**Computed density of states near the Fermi level and net spin moment per atom for crystals of three elements**

The density of states near the Fermi level and net spin moment per atom of 10 crystals of three elements were computed with PBEsol in SIESTA 5.4.2. The table collects the results. The structures used here had been relaxed with PBE. The mean atomic mass follows directly from the formula and was not calculated.

```
crystal   structure  DOS within 0.2 eV of the Fermi level (states/eV per atom)  mean atomic mass (u)  net moment per atom (μB)
TiCoGe        P-62m                                                      0.871                  59.8                       0.0
FeNi3B2        Fmm2                                                      0.801                  42.3                       0.4
FeMoB2       I4_1md                                                      0.450                  43.4                       0.4
FeNi6Pt        Pmm2                                                      1.319                  75.4                       0.9
FeNi2Pt        R-3m                                                      1.059                  92.1                       1.1
MnInNi2     Heusler                                                      0.695                  71.8                       1.1
CrHI       P6_3/mmc                                                      0.248                  60.0                       1.3
Fe2NiPt        Cmmm                                                      0.642                  91.4                       1.6
Fe3Pd2Pt     P4/mmm                                                      0.678                  95.9                       1.7
Mn4Zn3Au     P4/mmm                                                      0.607                  76.6                       1.7
```

- In general, a larger net spin moment per atom goes with a higher mean atomic mass, with some exceptions.
- CrHI and FeNi6Pt go against this tendency. The net spin moment per atom of CrHI is larger (1.3 μB against 0.9 μB), yet its mean atomic mass is lower (60.0 u against 75.4 u).
- Averaged over the 4 crystals that contain platinum, the net spin moment per atom is 1.3 μB. The other crystals average 0.8 μB.